The values of ionisation energy, electron affinity and surface energy in the table come from PBEsol calculations in Quantum ESPRESSO 7.5 on 6 films with (100) faces that contain phosphorus.

```json
[
  {"crystal": "Al2AsP(100)", "crystal structure": "Pmn2_1", "film": "7.9 Å", "ionisation energy (eV)": 5.58, "electron affinity (eV)": 4.4, "surface energy (J/m²)": 0.88},
  {"crystal": "In2PN(100)", "crystal structure": "Pmn2_1", "film": "7.6 Å", "ionisation energy (eV)": 5.29, "electron affinity (eV)": 4.4, "surface energy (J/m²)": 0.78},
  {"crystal": "Ga2InAs2P(100)", "crystal structure": "Imm2", "film": "4.1 Å", "ionisation energy (eV)": 5.30, "electron affinity (eV)": 3.7, "surface energy (J/m²)": 0.56},
  {"crystal": "GaIn2P3(100)", "crystal structure": "Imm2", "film": "8.1 Å", "ionisation energy (eV)": 5.26, "electron affinity (eV)": 4.0, "surface energy (J/m²)": 0.71},
  {"crystal": "Al5As3P2(100)", "crystal structure": "I-4m2", "film": "5.9 Å", "ionisation energy (eV)": 5.44, "electron affinity (eV)": 5.2, "surface energy (J/m²)": 0.93},
  {"crystal": "Al4GaP5(100)", "crystal structure": "Imm2", "film": "3.9 Å", "ionisation energy (eV)": 5.96, "electron affinity (eV)": 3.8, "surface energy (J/m²)": 0.80}
]
```

- A larger electron affinity tends to go with a higher surface energy in this set.
- One exception involves In2PN(100) and Al4GaP5(100). The electron affinity of In2PN(100) is larger (4.4 eV against 3.8 eV), but its surface energy is lower (0.78 J/m² against 0.80 J/m²).
- The table places Al5As3P2(100) at the top in electron affinity, with 5.2 eV, and Ga2InAs2P(100) at the bottom, with 3.7 eV.
- The mean electron affinity reaches 3.8 eV among the 3 crystals that contain gallium and 4.7 eV among the rest.